Below are 9 crystals of two elements with their maximum zone-centre phonon frequency without LO shift, minimum optical phonon frequency and minimum direct gap, each calculated with PBEsol using the unnamed plane-wave code.

```
crystal	max. phonon at Γ, no LO shift (cm⁻¹)	min. optical phonon at Γ (cm⁻¹)	minimum direct gap (eV)
SiO2 (I-42d)	1101.71	131	5.8
Y2O3 (R3m)	573.17	105	3.0
Al2S3 (I4_1md)	534.18	83	3.0
Ga3Os (P4_2/mnm)	307.42	66	0.9
TiO2 (rutile)	795.38	66	1.9
Hf3N4 (Fd-3m)	805.36	63	0.9
ThSe2 (Pnma)	200.18	42	0.4
HgTe (P3_221)	165.29	22	0.6
SnSe2 (C222_1)	244.12	-28	0.8
```

No crystal here exceeds SiO2 in minimum direct gap (5.8 eV), and none falls below ThSe2 (0.4 eV). The table shows a tendency for the minimum direct gap to be larger when the minimum optical phonon frequency is higher. Against the trend, the minimum direct gap of ThSe2 is smaller than that of SnSe2, 0.4 eV against 0.8 eV, although its minimum optical phonon frequency is higher, 42 cm⁻¹ against −28 cm⁻¹. When a phonon frequency in the table carries a minus sign, it represents an imaginary mode, which indicates that this form of the structure is not stable.